This step of the workflow collects the maximum zone-centre phonon frequency without LO shift, band gap and minimum optical phonon frequency of 6 elemental crystals, each calculated with optB86b-vdW using VASP 6.6.1.

| crystal | structure | max. phonon at Γ, no LO shift (cm⁻¹) | band gap (eV) | min. optical phonon at Γ (cm⁻¹) |
|---|---|---|---|---|
| C | R-3m | 1573.6 | 0.000 | 21 |
| Pt | hcp | 178.6 | 0.000 | -25 |
| Sn | I4_1/amd | 128.7 | 0.000 | 43 |
| Si | P6_3/mmc | 501.7 | 0.455 | 98 |
| Se | P3_221 | 197.7 | 0.477 | 122 |
| S | P3_221 | 448.5 | 1.782 | 134 |

In this table, a higher minimum optical phonon frequency mostly goes along with a larger band gap.

Negative entries in the phonon frequency table represent imaginary frequencies. Where such a value appears, the structure is not stable in the form given.